### Calculated maximum shift of a host atom and outward shift of the neighbours of cadmium vacancies

Here we give the maximum shift of a host atom and outward shift of the neighbours of 6 cadmium vacancies. The values come from Stillinger-Weber calculations in LAMMPS 22 Jul 2025.

| crystal | crystal structure | defect | max. shift of a host atom (Å) | mean outward shift of neighbours (Å) |
|---|---|---|---|---|
| Cd5HgS6 | P3m1 | Cd vacancy (site 4 of 5), cell of 35 atoms | 0.00 | 0.0 |
| CdSe | zinc blende | Cd vacancy, cell of 31 atoms | 0.00 | 0.0 |
| Cd6SeS5 | Cm | Cd vacancy (site 3 of 6), cell of 35 atoms | 0.06 | 0.0 |
| Cd4Te3Se | R3m | Cd vacancy (site 1 of 2), −3% biaxial strain in the (111) plane, cell of 31 atoms | 0.46 | −0.3 |
| CdZnS2 | P3m1 | Cd vacancy (site 2 of 3), cell of 35 atoms | 0.49 | −0.5 |
| Cd2HgTe3 | I-4m2 | Cd vacancy, cell of 29 atoms | 0.60 | −0.6 |

The table shows a trend. When the outward shift of the neighbours is larger, the maximum shift of a host atom is mostly smaller.